Crystals that contain gallium: density, volume per atom and minimum optical phonon frequency

This brief covers 13 crystals that contain gallium. Their density, volume per atom and minimum optical phonon frequency were calculated with LDA, run in CP2K 2026.2.

```
crystal     structure  density (g/cm³)  volume per atom (Å³)  min. optical phonon at Γ (cm⁻¹)
Ga4AsP3          Pmm2            4.567                 20.30                            74.87
GaAlAs2        Pmc2_1            4.597                 22.27                            53.25
AlGa2Sb2As       P3m1            5.138                 26.12                            42.61
GaIn3As2P2       Pmm2            5.236                 24.81                            52.61
Al2GaInN4        P3m1            5.245                 11.66                            84.38
Y2GaInSe6       P-6m2            5.287                 26.26                          -131.01
AlGaInSb3        P3m1            5.332                 29.94                            34.34
GaAs             R-3m            5.341                 22.49                            51.04
GaAs         wurtzite            5.411                 22.19                            56.88
GaInAs2         P-4m2            5.585                 24.86                            55.88
GaIn2As3        I-4m2            5.627                 25.78                            49.46
Ga3BiAsP         Imm2            6.084                 23.84                            48.31
AlGaCu           Fmmm            6.202                 14.30                            93.05
```

The minimum optical phonon frequency of AlGaCu is the highest in the table, at 93.05 cm⁻¹, and that of Y2GaInSe6 the lowest, at -131.01 cm⁻¹. The minimum optical phonon frequency and the volume per atom broadly run in opposite directions: crystals with a higher minimum optical phonon frequency generally have a smaller volume per atom. GaInAs2 and GaAs (R-3m) run against this: GaInAs2 has the higher minimum optical phonon frequency (55.88 cm⁻¹ against 51.04 cm⁻¹), yet its volume per atom is larger, 24.86 Å³ against 22.49 Å³. In the table of phonon frequencies, a negative value stands for an imaginary frequency. Any such value means the structure is unstable as given.